The 11 point defects in crystals that contain titanium in the table below are compared by their change in volume per atom and maximum gap near the Fermi level. Every entry is a calculated value, obtained with r2SCAN as implemented in VASP.

| crystal | crystal structure | defect | change in volume (%) | max. gap near the Fermi level (eV) |
|---|---|---|---|---|
| Zr3TiO8 | I-42m | Cl-doped, cell of 24 atoms | 7.148 | 3.1 |
| Zr2HfTiO8 | Cmmm | 25% La | 4.631 | 2.9 |
| MgTiNi2Sb2 | I-42d | 25% Te | 0.510 | 0.4 |
| TiGa4O8 | C2/m | S-doped, cell of 26 atoms | 4.074 | 2.8 |
| Mg3Ti2O7 | Cmc2_1 | 12.5% V | -0.405 | 1.6 |
| TiSiO4 | F-43m | 25% Al | 2.843 | 4.5 |
| Sr2ZrTiO6 | I4/m | Ba-doped, cell of 30 atoms | 1.225 | 3.0 |
| TiO2 | I4_1/amd | 25% Sb | 5.421 | 3.0 |
| HfTiAl4O10 | Amm2 | 10% N | 0.510 | 2.0 |
| TiNbSbO6 | P-1 | 8.33% N | 1.753 | 1.1 |
| BaTiSe3 | P3m1 | 5.56% As | -0.090 | 0.6 |

The largest change in volume per atom in the table belongs to Cl-doped Zr3TiO8 (7.148 %), the smallest to Mg3Ti2O7 with 12.5% V (-0.405 %). Read row by row, the table suggests that the change in volume per atom mostly follows the maximum gap near the Fermi level upward.

The trend fails for Mg3Ti2O7 with 12.5% V against MgTiNi2Sb2 with 25% Te: Mg3Ti2O7 with 12.5% V leads in maximum gap near the Fermi level (1.6 eV against 0.4 eV), but its change in volume per atom is smaller (-0.405 % against 0.510 %). For the 3 members of the table that contain zirconium, the mean change in volume per atom comes to 4.335 %. The other crystals reach a mean of 1.827 %.